**Computed change in volume per atom and substitution energy for titanium-doped crystals**

The table lists the change in volume per atom and substitution energy of 9 titanium-doped crystals, calculated with r2SCAN+D3(BJ)-ATM in the unnamed code.

<table>
<tr><th>crystal</th><th>crystal structure</th><th>defect</th><th>change in volume (%)</th><th>substitution energy (eV)</th></tr>
<tr><td>LaVO4</td><td>P2_1/c</td><td>Ti-doped, cell of 24 atoms</td><td>1.16</td><td>1.41</td></tr>
<tr><td>SrMoO4</td><td>I4_1/a</td><td>Ti-doped, cell of 24 atoms</td><td>0.48</td><td>2.30</td></tr>
<tr><td>GaCuSe2</td><td>I-42d</td><td>Ti-doped, cell of 32 atoms</td><td>0.55</td><td>−0.69</td></tr>
<tr><td>MgInAg2F7</td><td>Imma</td><td>Ti-doped, cell of 44 atoms</td><td>−1.13</td><td>−3.41</td></tr>
<tr><td>VCu3S4</td><td>P-43m</td><td>Ti-doped, cell of 32 atoms</td><td>1.13</td><td>−0.33</td></tr>
<tr><td>Al4Bi2O9</td><td>Pbam</td><td>Ti-doped, cell of 30 atoms</td><td>−1.15</td><td>−2.89</td></tr>
<tr><td>Na3VO4</td><td>I-42m</td><td>Ti-doped, cell of 32 atoms</td><td>1.35</td><td>1.72</td></tr>
<tr><td>NbB2</td><td>P6/mmm</td><td>Ti-doped, cell of 24 atoms</td><td>−0.94</td><td>−1.20</td></tr>
<tr><td>SrBi2O6</td><td>P-31m</td><td>Ti-doped, cell of 27 atoms</td><td>−2.28</td><td>−4.89</td></tr>
</table>

Where the substitution energy is higher, the change in volume per atom is usually larger too. The trend does not hold for Ti-doped SrMoO4 compared with Ti-doped LaVO4. With a substitution energy of 2.30 eV against 1.41 eV, Ti-doped SrMoO4 still has the smaller change in volume per atom, 0.48 % against 1.16 %. Ti-doped SrMoO4 has the highest substitution energy in the table (2.30 eV), and Ti-doped SrBi2O6 has the lowest substitution energy (−4.89 eV).

Neutral defects only. The reference for exchanged atoms is the pure elements.